Minimum direct gap, mean nearest-neighbour distance and surface energy across a set of films with (100) faces

None of the values in this table are measured. The minimum direct gap, mean nearest-neighbour distance and surface energy of these 12 films with (100) faces come from PBE calculations carried out in GPAW.

```
crystal	crystal structure	film	minimum direct gap (eV)	mean nearest-neighbour distance (Å)	surface energy (J/m²)
HfO2(100)	P4_2/mnm	9.7 Å	4.175	2.0225	1.237
CaCdF4(100)	Pmmn	7.8 Å	3.835	2.2960	0.517
Mg2Ti3O8(100)	C2/m	4.9 Å	2.842	1.9121	0.754
GeO2(100)	rutile	6.7 Å	2.180	1.8717	0.816
TiO2(100)	rutile	7.0 Å	2.076	1.8848	0.726
HfNF(100)	Pmn2_1	8.3 Å	1.926	2.0343	1.853
Li3PS4(100)	I-42m	8.4 Å	1.906	2.1708	0.454
ScAlN2(100)	C2/m	6.6 Å	1.267	2.0938	1.033
Al2InAs2P(100)	Imm2	6.1 Å	0.714	2.4634	0.705
Te5Se(100)	C2	17.5 Å	0.593	2.7511	0.396
Cs2PdI6(100)	I4/mmm	13.8 Å	0.506	3.0026	0.088
GaInSbAs(100)	Pmm2	15.3 Å	0.303	2.6310	0.378
```

Compare minimum direct gap and mean nearest-neighbour distance and you find that the larger the minimum direct gap, the smaller the mean nearest-neighbour distance, in most but not all cases. The tendency does not hold everywhere. Take HfO2(100) and GeO2(100): HfO2(100) has the larger minimum direct gap, 4.175 eV against 2.180 eV, but its mean nearest-neighbour distance of 2.0225 Å is larger than the 1.8717 Å of GeO2(100). Averaged over the 4 crystals that contain oxygen, the minimum direct gap is 2.818 eV, compared with 1.381 eV for the remaining ones.